The effective hole mass, transverse speed of sound and minimum optical phonon frequency of 6 crystals that contain oxygen were computed at the LDA level with VASP. The table below collects the results.

```
crystal       structure  hole mass (mₑ)  transverse speed of sound (km/s)  min. optical phonon at Γ (cm⁻¹)
VGaO4              Cmcm           1.690                               3.6                            151.6
MgZnGe2O6            R3           2.101                               3.9                            145.8
BaSrZr2O6         Fm-3m           1.177                               4.2                           -157.8
VAlO4              Cmcm           1.825                               4.4                            183.5
MgSiO3             C2/m           2.401                               5.2                            155.9
Li2O       antifluorite           1.332                               6.0                            481.4
```

A higher minimum optical phonon frequency generally went together with a higher transverse speed of sound. VGaO4 and BaSrZr2O6 did not follow this tendency. VGaO4 had the higher minimum optical phonon frequency of the two (151.6 cm⁻¹ against -157.8 cm⁻¹), but its transverse speed of sound of 3.6 km/s was lower than the 4.2 km/s of BaSrZr2O6. The calculated minimum optical phonon frequency was highest for Li2O (481.4 cm⁻¹) and lowest for BaSrZr2O6 (-157.8 cm⁻¹).

The table gave phonon frequencies as computed, with imaginary frequencies written as negative values. Any negative entry therefore meant that the structure, as set up, was not stable.